**Table of Young's modulus, band gap and volume per atom for crystals that contain magnesium**

This table collects calculated Young's modulus, band gap and volume per atom for 9 crystals that contain magnesium. The method throughout is LDA, and the program is GPAW.

```
crystal       structure  Young's modulus (GPa)  band gap (eV)  volume per atom (Å³)
MgS         zinc blende                   51.2          3.367                 21.87
MgZnGe2O6            R3                  231.0          3.161                  9.56
Mg4TeSe3          P-43m                   39.8          2.029                 26.89
MgZnCd2Te4          I-4                   44.7          1.207                 30.88
BaMg2As2          P-3m1                   90.0          0.954                 25.69
Na2MgZnAs2        P-4m2                   63.2          0.564                 20.22
MgHg2Te3          I-4m2                   37.8          0.191                 32.86
MgAgPdSn          F-43m                   75.2          0.000                 16.90
MgZnCu2         Heusler                  108.7          0.000                 12.81
```

The Young's modulus and the volume per atom tend to run in opposite directions here. Where the Young's modulus is higher, the volume per atom is mostly smaller. Compare BaMg2As2 with Na2MgZnAs2: the Young's modulus of BaMg2As2 is higher (90.0 GPa against 63.2 GPa), while its volume per atom is larger (25.69 Å³ against 20.22 Å³). This runs against the tendency. Of the crystals listed, MgZnGe2O6 has the highest Young's modulus, at 231.0 GPa, and MgHg2Te3 has the lowest Young's modulus, at 37.8 GPa. The 3 crystals that contain tellurium have a mean Young's modulus of 40.8 GPa. For the others the mean is 103.2 GPa.